# Values of mean nearest-neighbour distance and minimum optical phonon frequency across crystals of three elements

We ran PBE calculations in the unnamed code on 10 crystals of three elements and collected their mean nearest-neighbour distance and minimum optical phonon frequency in the table below.

| crystal | structure | mean nearest-neighbour distance (Å) | min. optical phonon at Γ (cm⁻¹) |
|---|---|---|---|
| Ba3Zr2Te7 | I4/mmm | 3.03 | -31 |
| CuBiCl4 | Cmmm | 2.62 | -60 |
| GaCuSe2 | I-42d | 2.44 | 62 |
| YSc2N3 | C2/m | 2.29 | 146 |
| InBiO2 | P4mm | 2.28 | 86 |
| Nb4V2C3 | C2/m | 2.12 | 148 |
| ZrHf3O8 | P1 | 2.09 | 115 |
| ScAlO3 | I4/mcm | 1.92 | -283 |
| NbAlO4 | C2/m | 1.87 | 119 |
| AlGaO3 | R-3c | 1.86 | -163 |

In this table, the mean nearest-neighbour distance and the minimum optical phonon frequency show no clear relation to each other. The minimum optical phonon frequency ranges from -283 cm⁻¹ for ScAlO3 up to 148 cm⁻¹ for Nb4V2C3. Split the table in two: the 3 crystals that contain aluminium average -109 cm⁻¹ in minimum optical phonon frequency, and the rest average 67 cm⁻¹. NbAlO4 and AlGaO3 have nearly the same mean nearest-neighbour distance, 1.87 Å and 1.86 Å, but clearly different values of the minimum optical phonon frequency, 119 cm⁻¹ and -163 cm⁻¹. The table lists imaginary phonon frequencies as negative values. Where one occurs, the structure cannot be taken as stable in the form given.